Calculated density of states near the Fermi level and formation energy for crystals that contain carbon

Calculated here with r2SCAN in the unnamed plane-wave code: density of states near the Fermi level and formation energy of 20 crystals that contain carbon, one row per crystal.

| crystal | DOS within 0.2 eV of the Fermi level (states/eV per atom) | formation energy (eV/atom) |
|---|---|---|
| TaNb2C3 (P-6m2) | 0.793 | -0.270 |
| Ti5NbC3 (P31m) | 0.788 | -0.727 |
| Ti2RuC (P6_3/mmc) | 0.695 | -0.691 |
| ZrNbCN (Pmm2) | 0.695 | -0.772 |
| HfWMoC2 (R3m) | 0.635 | -0.248 |
| TaNbRuC (P-6m2) | 0.585 | -0.456 |
| ZrHfAsC (P3m1) | 0.567 | -0.956 |
| Ca3NbAs2C (P-6m2) | 0.560 | -0.493 |
| Zr2Si3Ge3C2 (R3m) | 0.533 | 0.170 |
| ZrMo2CN2 (P3m1) | 0.480 | -0.593 |
| Ti2MoCN2 (P3m1) | 0.452 | -1.213 |
| NbV5C3 (P31m) | 0.421 | -0.565 |
| Ti3CN2 (P-3m1) | 0.378 | -1.672 |
| HfTa3C4 (Pmmm) | 0.300 | -0.860 |
| Li3RuC4 (Immm) | 0.291 | 0.075 |
| Zr2SiC (Pmc2_1) | 0.232 | -0.517 |
| Sn4C3O (R-3m) | 0.220 | 0.710 |
| Hf2SiC (Pmc2_1) | 0.200 | -0.423 |
| Zr3TaC4 (Pm-3m) | 0.192 | -0.993 |
| YNiBC (P4/nmm) | 0.171 | -0.643 |

Of all entries, Sn4C3O comes out with the highest formation energy (0.710 eV/atom) and Ti3CN2 with the lowest formation energy (-1.672 eV/atom). Across these crystals, formation energy and density of states near the Fermi level do not follow each other in any evident way. The 4 crystals that contain titanium have a mean formation energy of -1.076 eV/atom, against -0.427 eV/atom for the rest.